### Calculated Fermi velocity, density of states near the Fermi level and mean nearest-neighbour distance of crystals of three elements

The table lists 10 crystals of three elements with their Fermi velocity, density of states near the Fermi level and mean nearest-neighbour distance, calculated with r2SCAN in VASP.

| crystal | structure | mean Fermi velocity (×10⁵ m/s) | DOS within 0.2 eV of the Fermi level (states/eV per atom) | mean nearest-neighbour distance (Å) |
|---|---|---|---|---|
| ZnAgH2 | P4/mmm | 11.482 | 0.157 | 1.91 |
| HfTiN2 | R3m | 5.037 | 0.353 | 2.03 |
| HfTiN2 | P-3m1 | 4.174 | 0.355 | 2.21 |
| Ta2AlC | R-3m | 4.220 | 0.646 | 2.35 |
| ZrTaB2 | P4/mmm | 8.144 | 0.303 | 2.36 |
| Cu2TeSe | P-6m2 | 6.422 | 0.551 | 2.64 |
| AlWMo | I4mm | 3.728 | 0.740 | 2.69 |
| In2CuAg | P-6m2 | 10.357 | 0.325 | 2.80 |
| CuAg2Sn | Heusler | 12.059 | 0.221 | 2.83 |
| Na2AgSn | F-43m | 7.060 | 0.392 | 3.06 |

The highest density of states near the Fermi level in the table is found for AlWMo (0.740 states/eV per atom), the lowest for ZnAgH2 (0.157 states/eV per atom). Where the density of states near the Fermi level is higher, the Fermi velocity is mostly lower. Cu2TeSe and HfTiN2 (P-3m1) run against this. Cu2TeSe has the higher density of states near the Fermi level (0.551 states/eV per atom against 0.355 states/eV per atom), but its Fermi velocity, 6.422 ×10⁵ m/s, is higher than the 4.174 ×10⁵ m/s of HfTiN2 (P-3m1). A further exception is found for Na2AgSn and HfTiN2 (R3m): Na2AgSn has the higher density of states near the Fermi level (0.392 states/eV per atom against 0.353 states/eV per atom), yet its Fermi velocity is higher than that of HfTiN2 (R3m) (7.060 ×10⁵ m/s against 5.037 ×10⁵ m/s).